The table below lists maximum atomic spin moment and gap between filled and empty levels for 11 nitrogen interstitials. All values were calculated with HSE06@PBE in GPAW 26.7.0. The structures were not relaxed with the method used here. That step was done with PBE.

| crystal | crystal structure | defect | max. spin moment of an atom (μB) | gap between filled and empty levels (eV) |
|---|---|---|---|---|
| ZrO2 | P4_2/mnm | N interstitial, cell of 25 atoms | 0.242 | 3.0 |
| AlGaInN3 | P3m1 | N interstitial, cell of 37 atoms | 0.224 | 1.6 |
| Al2Ga3InN6 | P3m1 | N interstitial, cell of 37 atoms | 0.223 | 1.2 |
| Si5GeN8 | Pm | N interstitial, cell of 43 atoms | 0.162 | 2.4 |
| Si3N4 | P31c | N interstitial, cell of 29 atoms | 0.189 | 2.1 |
| AlN | zinc blende | N interstitial, cell of 55 atoms | 0.241 | 2.4 |
| AlGa2N3 | P3m1 | N interstitial, cell of 37 atoms | 0.223 | 2.0 |
| Si2GeN4 | Pm | N interstitial, cell of 29 atoms | 0.166 | 2.2 |
| SiGe5N8 | I-4 | N interstitial, cell of 29 atoms | 0.182 | 1.5 |
| GaN | wurtzite | N interstitial, +3.6% biaxial strain in the (0001) plane, cell of 37 atoms | 0.215 | 1.5 |
| InAlN2 | P3m1 | N interstitial, cell of 37 atoms | 0.221 | 1.2 |

I see no clear relation between gap between filled and empty levels and maximum atomic spin moment in this table. Split the table by whether the crystals contain indium. The 3 that do average 1.3 eV in gap between filled and empty levels, the others 2.1 eV.